Listed here are 11 point defects in crystals that contain aluminium together with their maximum shift of a host atom, outward shift of the neighbours and defect formation energy. The calculations used PBE as implemented in GPAW 26.7.0.

| crystal | crystal structure | defect | max. shift of a host atom (Å) | mean outward shift of neighbours (Å) | defect formation energy (eV) |
|---|---|---|---|---|---|
| AlH3 | Fd-3m | Al vacancy, cell of 63 atoms | 0.37 | -0.36 | 7.427 |
| Al2PN | R3m | P vacancy, cell of 27 atoms | 0.36 | -0.23 | 1.336 |
| AlIn3AsP3 | Pm | In vacancy (site 1 of 3), cell of 31 atoms | 0.29 | -0.17 | 4.093 |
| AlGa2As3 | Imm2 | Ga vacancy, cell of 29 atoms | 0.26 | -0.21 | 3.499 |
| Al4C3 | R-3m | C vacancy (5-fold site), cell of 27 atoms | 0.24 | -0.01 | 2.830 |
| AlGa7As8 | Cm | Ga vacancy (site 4 of 5), cell of 31 atoms | 0.24 | -0.18 | 3.142 |
| Al3InO6 | R3 | Al-on-In antisite, cell of 40 atoms | 0.22 | -0.16 | -3.395 |
| Al3In3As5P | P3m1 | In vacancy (site 1 of 3), cell of 35 atoms | 0.18 | -0.13 | 3.904 |
| TaNbAl6 | P4/mmm | Al vacancy (next to 8 Al, 2 Nb and 2 Ta), cell of 31 atoms | 0.12 | -0.06 | 2.570 |
| AlBPN | P3m1 | N vacancy, −1% biaxial strain in the (0001) plane, cell of 35 atoms | 0.09 | 0.00 | 4.375 |
| Ti2AlC | P6_3/mmc | C vacancy, cell of 31 atoms | 0.06 | 0.06 | 2.934 |

As a rule, the entries with a larger outward shift of the neighbours are those with a smaller maximum shift of a host atom. The trend does not hold for the C vacancy in Al4C3 and the In vacancy in Al3In3As5P. Although the outward shift of the neighbours of the C vacancy in Al4C3 is larger (-0.01 Å versus -0.13 Å), its maximum shift of a host atom is larger (0.24 Å versus 0.18 Å). Outward shift of the neighbours ranges from -0.36 Å for the Al vacancy in AlH3 up to 0.06 Å for the C vacancy in Ti2AlC.